Consider the following 7 crystals of space group Imm2. Their refractive index at 589 nm, lattice parameter b and volume per atom were calculated using VASP at the PBEsol level, and the results are given in the table.

| crystal | refractive index at 589 nm | b (Å) | volume per atom (Å³) |
|---|---|---|---|
| AlGaTeS2 | 3.17 | 7.0485 | 24.98 |
| In4Cu4SeS7 | 2.91 | 7.8605 | 21.18 |
| In4Cu4Se5S3 | 2.96 | 8.0591 | 22.83 |
| In4Cu4Se7S | 2.94 | 8.1549 | 23.70 |
| Be8S7O | 2.47 | 8.2343 | 13.72 |
| Au3Sn | 2.07 | 9.1079 | 18.75 |
| Ag3Sn | 1.69 | 9.3387 | 18.32 |

The highest refractive index at 589 nm in the table belongs to AlGaTeS2, at 3.17, and the lowest to Ag3Sn, at 1.69. The refractive index at 589 nm and the lattice parameter b broadly move in opposite directions: the crystals with a higher refractive index at 589 nm are, for the most part, those with a smaller lattice parameter b.

Compare In4Cu4Se5S3 with In4Cu4SeS7: In4Cu4Se5S3 has the higher refractive index at 589 nm, 2.96 as against 2.91, and yet its lattice parameter b (8.0591 Å) is larger than that of In4Cu4SeS7 (7.8605 Å). If we group together the 3 crystals that contain indium, their refractive indices at 589 nm average 2.94. The other crystals average 2.35.

Whether all of these crystals can actually be made is not something these calculations reveal, and some have so far existed only on paper.